Calculated Debye temperature, elastic constant C13 and longitudinal speed of sound for crystals that contain copper

The table below lists Debye temperature, elastic constant C13 and longitudinal speed of sound for 7 crystals that contain copper. All values were calculated with PBEsol in the unnamed code.

```
crystal            elastic Debye temperature (K)  C13 (GPa)  longitudinal speed of sound (km/s)
Cu2ZnSnS4 (I-42m)                            319       67.1                                5.08
Al4CuW (I4/mmm)                              459       63.5                                6.16
Ce2CuO4 (I4/mmm)                             422       79.5                                5.74
Y2CuO4 (I4/mmm)                              479       58.0                                6.41
Al4CuMo (I4/mmm)                             523       59.0                                6.96
AlCuPt2 (I4/mmm)                             331      189.5                                4.75
AlCuPd2 (I4/mmm)                             370      164.7                                5.35
```

AlCuPt2 comes out with the highest elastic constant C13, 189.5 GPa. At the other end is Y2CuO4, with 58.0 GPa. Crystals with a higher longitudinal speed of sound mostly have a lower elastic constant C13. It is a tendency, not a strict rule. Ce2CuO4 and Cu2ZnSnS4 go against this. Ce2CuO4 has the higher longitudinal speed of sound, 5.74 km/s against 5.08 km/s. Yet its elastic constant C13 is higher, 79.5 GPa against 67.1 GPa. The mean elastic constant C13 is 119.2 GPa for the 4 crystals that contain aluminium. It is 68.2 GPa for all others.